### Results: work function and density of states near the Fermi level for films with (110) faces

I used SIESTA with LDA to calculate the work function and density of states near the Fermi level of the 19 films with (110) faces in this table. Before these calculations I had relaxed all crystal structures with r2SCAN.

```
crystal         crystal structure    film  work function (eV)  DOS within 0.2 eV of the Fermi level (states/eV per atom)
Y4HfN5(110)                  I4/m  16.0 Å               1.301                                                       0.16
Si3C(110)                    Imm2  12.9 Å               4.610                                                       0.16
Li2GaAu(110)                F-43m  10.9 Å               3.837                                                       0.35
NiIrSiGe(110)                Pmm2   9.1 Å               4.932                                                       0.39
AlNiCu(110)                  I4mm   6.2 Å               4.896                                                       0.43
ZnNi(110)                  P4/mmm   9.4 Å               4.481                                                       0.48
ZrAg5(110)                 P4/mmm   6.2 Å               4.219                                                       0.53
VWGe4(110)                   C2/m  12.2 Å               4.939                                                       0.57
NiH(110)                rock salt   9.1 Å               4.346                                                       0.62
TiNbAl2Ru(110)               I4mm   6.5 Å               4.154                                                       0.62
TiTaSi4(110)                 F222   6.2 Å               4.193                                                       0.62
RuMoSi(110)          half-Heusler  10.2 Å               4.454                                                       0.66
IrO2(110)                I4_1/amd   6.8 Å               5.915                                                       0.71
TaAlCo2(110)              Heusler   8.3 Å               4.573                                                       0.91
NbAlNi2(110)              Heusler   6.3 Å               4.205                                                       0.96
Nb8Au(110)                 I4/mmm  20.5 Å               4.295                                                       1.05
Sc5NiAg4(110)              P4/mmm   4.6 Å               3.078                                                       1.06
Ti4CO(110)                 I4_1md   9.9 Å               2.711                                                       1.11
NbAlCo2(110)               P4/mmm   7.8 Å               4.390                                                       1.11
```

Mean density of states near the Fermi level: 0.94 states/eV per atom for the 4 crystals that contain niobium, 0.58 states/eV per atom for the others. In this set, knowing the density of states near the Fermi level of a crystal tells me little about its work function.